I've put the minimum direct gap and electron affinity of 11 films that contain oxygen into the table below. The figures come from PBE calculations run in GPAW 26.7.0. For the geometries, I used structures that had been relaxed with PBEsol beforehand.

```
crystal              crystal structure                    film  minimum direct gap (eV)  electron affinity (eV)
RbSO2F(001)                     P2_1/m                   6.8 Å                     4.42                     1.6
LiNbO3(11-20)                      R-3                  10.4 Å                     3.80                     3.3
SiO2(0001)                      P3_121                   5.4 Å                     3.70                     4.7
ScAlO3(11-20)                      R3c                   7.6 Å                     3.69                     2.9
Zr2Hf3O10(100)                       –  9 Å, Zr at the surface                     3.01                     2.0
LiAlO2(11-20)                     R-3m                   4.2 Å                     2.52                     2.7
ZnO(001)                     rock salt                  10.7 Å                     2.27                     4.3
ZnWO4(001)                           –   7 Å, O at the surface                     2.23                     5.4
AlGaO3(11-20)                      R3c                   7.3 Å                     2.23                     4.8
Zn5Cd3Hg2O10(11-20)                  –  8 Å, Hg at the surface                     1.10                     5.0
GeSnO4(010)                       Cmmm                  13.1 Å                     1.06                     6.4
```

On the whole, crystals with a larger minimum direct gap have a smaller electron affinity, though not without exceptions. There are exceptions, such as LiNbO3(11-20) compared with Zr2Hf3O10(100). The minimum direct gap is larger for LiNbO3(11-20), at 3.80 eV rather than 3.01 eV, and yet the electron affinity is larger, at 3.3 eV rather than 2.0 eV. Comparing SiO2(0001) with LiAlO2(11-20) turns up another exception. The minimum direct gap of SiO2(0001) is larger at 3.70 eV, against 2.52 eV for LiAlO2(11-20), whereas its electron affinity is larger, at 4.7 eV against 2.7 eV. The 3 crystals that contain zinc have a mean minimum direct gap of 1.87 eV, compared with 3.05 eV for the rest.